### Calculated band gap and formation energy of crystals that contain zinc

Here we have 11 crystals that contain zinc. For each one the table gives the band gap and formation energy. These are calculated values, from r2SCAN runs in the unnamed plane-wave code. Some of these crystals exist only on paper. Calculations like these do not settle whether they can be made.

| crystal | structure | band gap (eV) | formation energy (eV/atom) |
|---|---|---|---|
| Mg5Zn2Al | Amm2 | 0.000 | −0.006 |
| Mg6Zn5In | Imm2 | 0.000 | −0.010 |
| TiZn2 | cubic Laves | 0.000 | −0.287 |
| ThZn2 | P6/mmm | 0.000 | −0.299 |
| Zn2GaAgTe4 | I-42m | 1.207 | −0.448 |
| Zn4CdTe4Se | Imm2 | 1.525 | −0.608 |
| MgZnSeS | P3m1 | 2.326 | −1.185 |
| SrZnRuO4 | I4mm | 0.000 | −1.555 |
| Mg2ZnO3 | Immm | 3.634 | −2.495 |
| Mg3ZnO4 | Cmmm | 4.213 | −2.614 |
| ZrTiZn2O6 | R3 | 3.528 | −2.712 |

Now compare formation energy and band gap. Crystals with a higher formation energy mostly have a smaller band gap. This is a tendency, not a strict rule. Not every pair follows the trend. For Zn2GaAgTe4 the formation energy is −0.448 eV/atom and the band gap is 1.207 eV. For SrZnRuO4 they are −1.555 eV/atom and 0.000 eV. So Zn2GaAgTe4 has the higher formation energy, but its band gap is larger. Look at the 4 crystals that contain oxygen. On average their band gap is 2.844 eV. For all the others it is 0.723 eV.